Below are mean nearest-neighbour distance, density and formation energy of 7 crystals of space group C222. We calculated them with SIESTA at the PBEsol level.

```
crystal,mean nearest-neighbour distance (Å),density (g/cm³),formation energy (eV/atom)
NiAuSn8,2.73,8.379,-0.0978
NiAgSn8,2.73,7.725,-0.0539
Mg3Cu2Ag3,2.72,6.798,-0.0887
W2MoGe6,2.65,10.963,0.0103
Mg3CuAg4,2.75,7.057,-0.1413
ZrTi3O8,1.94,4.151,-3.2755
NiCuSn8,2.72,7.713,-0.0473
```

The density ranges from 4.151 g/cm³ for ZrTi3O8 to 10.963 g/cm³ for W2MoGe6. On the whole, the formation energy is higher in crystals whose density is higher.

Compare NiAuSn8 (density 8.379 g/cm³, formation energy -0.0978 eV/atom) with NiCuSn8 (density 7.713 g/cm³, formation energy -0.0473 eV/atom). Here the crystal with the higher density has the lower formation energy. One element moves down its group in NiCuSn8 7.713 g/cm³, NiAgSn8 7.725 g/cm³, NiAuSn8 8.379 g/cm³. Each step raises the density.